### Calculated values of band gap, Young's modulus and bulk modulus for crystals that contain phosphorus

For 7 crystals that contain phosphorus, the band gap, Young's modulus and bulk modulus were calculated with PBEsol using VASP 6.6.1, and the results are given in the table.

| crystal | band gap (eV) | Young's modulus (GPa) | bulk modulus (GPa) |
|---|---|---|---|
| RuOsP4 (P2_1/c) | 0.67 | 379.3 | 220 |
| Li2TaPO6 (R3) | 3.67 | 328.0 | 186 |
| WP2 (P-6m2) | 0.00 | 215.3 | 161 |
| AlGa3As2P2 (P-4m2) | 1.15 | 115.5 | 77 |
| GaIn2P3 (P-3m1) | 0.00 | 99.3 | 89 |
| Mg6AsP2Br3 (R32) | 0.68 | 36.5 | 45 |
| K2AuP (Cmcm) | 0.83 | 30.1 | 25 |

The bulk modulus is highest for RuOsP4 (220 GPa) and lowest for K2AuP (25 GPa). A broad positive relation between bulk modulus and Young's modulus is seen: the crystals with a higher bulk modulus mostly show a higher Young's modulus. An exception to this tendency is provided by GaIn2P3 and AlGa3As2P2: GaIn2P3 has the higher bulk modulus of the two (89 GPa against 77 GPa), yet its Young's modulus (99.3 GPa) is lower than that of AlGa3As2P2 (115.5 GPa).